Given below: density and band gap of 15 crystals of space group P3m1. All values were calculated with LDA, using CP2K 2026.2.

```
crystal        density (g/cm³)  band gap (eV)
ScAl3N4                  3.421           2.95
Ga4AsP3                  4.567           0.92
Si2SnC3                  4.971           0.81
CuSbPCl                  5.202           0.43
ScInTe3                  5.489           0.20
Ga8Te3Se3S2              5.146           0.19
TiMoSeS                  7.106           0.00
AlIn7Te2Se3S3            5.308           0.00
Cd2AsI                   5.544           0.00
GaIn2SbAs2               5.686           0.00
Ga4AsN3                  6.073           0.00
Si4Ge2SnC3               4.833           0.00
GaB2Sb3                  6.134           0.00
VMoTe2Se2                7.126           0.00
HgGeSb2Te5               7.381           0.00
```

HgGeSb2Te5 has the highest density in the table, 7.381 g/cm³, and ScAl3N4 the lowest, 3.421 g/cm³. In most cases, the crystal with the larger band gap has the lower density. An exception: the band gap of ScInTe3 is larger than that of Si4Ge2SnC3 (0.20 eV against 0.00 eV), but its density is higher (5.489 g/cm³ against 4.833 g/cm³).